For this exercise we take 14 crystals of two elements and tabulate their mean nearest-neighbour distance and density. Every value was calculated with r2SCAN, using VASP 6.6.1.

```
crystal,mean nearest-neighbour distance (Å),density (g/cm³)
NaIn3 (Cu3Au type),3.284,6.09
Sr5Si3 (I4/mcm),3.090,3.35
HfAu (CsCl type),2.923,16.21
TeSe3 (R-3c),2.825,6.03
HfSi2 (fluorite),2.700,6.43
CrW (CsCl type),2.607,14.35
Ta5Si3 (I4/mcm),2.558,12.98
GaMo (P2_13),2.525,8.92
Cu3Ir (Fm-3m),2.523,12.86
Co3Mo (Cu3Au type),2.519,10.01
AgO (P2_1/c),2.055,7.62
Si3C (Imm2),1.930,2.69
WO3 (P4/ncc),1.830,7.08
WO3 (P2_1/c),1.802,7.13
```

Setting the mean nearest-neighbour distance against the density, we find no consistent pattern in these crystals. At one end of the range of mean nearest-neighbour distances stands NaIn3, with 3.284 Å. At the other end is WO3 (P2_1/c), with 1.802 Å.